Collected here are the maximum zone-centre phonon frequency without LO shift, mean nearest-neighbour distance, minimum optical phonon frequency and density of 15 crystals of space group Imm2 that contain nitrogen, as obtained from PET-OMat-S calculations in UPET 0.3.1.

```
crystal	max. phonon at Γ, no LO shift (cm⁻¹)	mean nearest-neighbour distance (Å)	min. optical phonon at Γ (cm⁻¹)	density (g/cm³)
VWN2	654.6	2.126	253	11.48
Ti3MoN2	633.4	2.034	159	5.92
Ta2NbCN2	709.5	2.102	144	11.57
Hf2TiCN2	628.4	2.218	135	10.86
Ta5CrC3N3	753.8	2.050	89	12.46
AlGa2As2N	446.5	2.242	71	4.89
In5AsP3N	384.6	2.490	46	5.11
AlIn4AsN4	548.7	2.170	44	6.06
In7As2P3N2	397.5	2.453	36	5.34
TiNbVN3	579.3	2.097	-66	6.54
TiTaNbN3	565.2	2.145	-80	9.58
ZrHfCr3N5	609.0	2.119	-92	8.06
TiVWN3	591.9	2.066	-177	9.32
YGaInN3	546.4	2.233	-193	6.91
ZrNb2Mo2N5	613.3	2.160	-212	8.15
```

A tendency can be seen for the maximum zone-centre phonon frequency without LO shift to be higher in crystals whose density is higher. For TiTaNbN3 and Ti3MoN2 the tendency does not hold. With 9.58 g/cm³, the density of TiTaNbN3 is higher than the 5.92 g/cm³ of Ti3MoN2, yet its maximum zone-centre phonon frequency without LO shift, 565.2 cm⁻¹, is lower than 633.4 cm⁻¹. The phonon frequencies are tabulated with imaginary values given as negative numbers, so a negative entry signals that the structure is not stable in this form.